For 9 crystals that contain yttrium we calculated the effective hole mass and band gap with AM05, using VASP, and the results are collected in the table below. The geometries used here come from earlier relaxations with r2SCAN. The mean atomic mass needs no calculation, as it follows from the formula alone. As is usual for AM05, the calculated band gaps are likely smaller than measured ones. Calculations of this kind leave open whether every crystal here can be made, and some of them exist only on paper.

| crystal | structure | mean atomic mass (u) | hole mass (mₑ) | band gap (eV) |
|---|---|---|---|---|
| Y2CdP2Br2 | R3m | 73.1 | 1.68 | 0.39 |
| LuYO3 | C2/m | 62.4 | 0.90 | 4.10 |
| Y2MgP2Br2 | R3m | 60.6 | 1.66 | 1.20 |
| YTaO4 | P2_1/c | 55.6 | 3.51 | 2.72 |
| YScIn2N4 | R-3m | 52.4 | 0.41 | 1.86 |
| Y2O3 | P-3m1 | 45.2 | 0.89 | 4.15 |
| La2YAl3O9 | P-3m1 | 39.4 | 0.84 | 3.19 |
| YSc4InN6 | Cm | 39.0 | 0.40 | 0.50 |
| YSc4GaN6 | Cm | 35.2 | 0.64 | 0.36 |

There is a general tendency for the mean atomic mass to be higher where the effective hole mass is larger. A counterexample is YTaO4, whose effective hole mass (3.51 mₑ) is larger than that of LuYO3 (0.90 mₑ) but whose mean atomic mass (55.6 u) is lower than the value for LuYO3 (62.4 u).

Averaged over the 3 crystals that contain scandium, the effective hole mass is 0.48 mₑ, whereas the remaining crystals average 1.58 mₑ. The effective hole mass is largest for YTaO4 (3.51 mₑ) and smallest for YSc4InN6 (0.40 mₑ). A similar effective hole mass, 0.90 mₑ for LuYO3 and 0.89 mₑ for Y2O3, does not mean a similar mean atomic mass here: the values are 62.4 u and 45.2 u.